For 13 crystals of three elements we calculated the minimum direct gap and effective electron mass with PBEsol, using Quantum ESPRESSO, and the results are collected in the following table. The crystal structures had been relaxed with LDA before these calculations.

<table>
<tr><th>crystal</th><th>minimum direct gap (eV)</th><th>electron mass (mₑ)</th></tr>
<tr><td>Zr3HfO8 (C222)</td><td>4.10</td><td>0.61</td></tr>
<tr><td>BaZrO3 (cubic perovskite)</td><td>3.37</td><td>0.47</td></tr>
<tr><td>ScInN2 (R-3m)</td><td>2.75</td><td>0.71</td></tr>
<tr><td>Mg3ZnS4 (P3m1)</td><td>2.73</td><td>0.23</td></tr>
<tr><td>AlInO3 (R3c)</td><td>2.63</td><td>0.30</td></tr>
<tr><td>Tl2TeCl6 (Fm-3m)</td><td>2.45</td><td>0.43</td></tr>
<tr><td>BaTiO3 (R3m)</td><td>2.40</td><td>0.77</td></tr>
<tr><td>AlAgO2 (R-3m)</td><td>2.19</td><td>0.31</td></tr>
<tr><td>Mg3ZnSe4 (P3m1)</td><td>1.96</td><td>0.16</td></tr>
<tr><td>KMgSb (P4/nmm)</td><td>1.35</td><td>0.28</td></tr>
<tr><td>Ga4InN5 (R3m)</td><td>0.72</td><td>0.12</td></tr>
<tr><td>ScIn5N6 (P31m)</td><td>0.72</td><td>0.13</td></tr>
<tr><td>Al2SbAs (R3m)</td><td>0.56</td><td>0.11</td></tr>
</table>

The effective electron mass spans from 0.11 mₑ for Al2SbAs to 0.77 mₑ for BaTiO3. As a rule of thumb for this table, the effective electron mass is larger in crystals whose minimum direct gap is larger. Not every pair fits. BaZrO3 has a minimum direct gap of 3.37 eV and BaTiO3 one of 2.40 eV, so the minimum direct gap of BaZrO3 is larger, but the effective electron mass of BaZrO3 is smaller: 0.47 mₑ, compared with 0.77 mₑ for BaTiO3.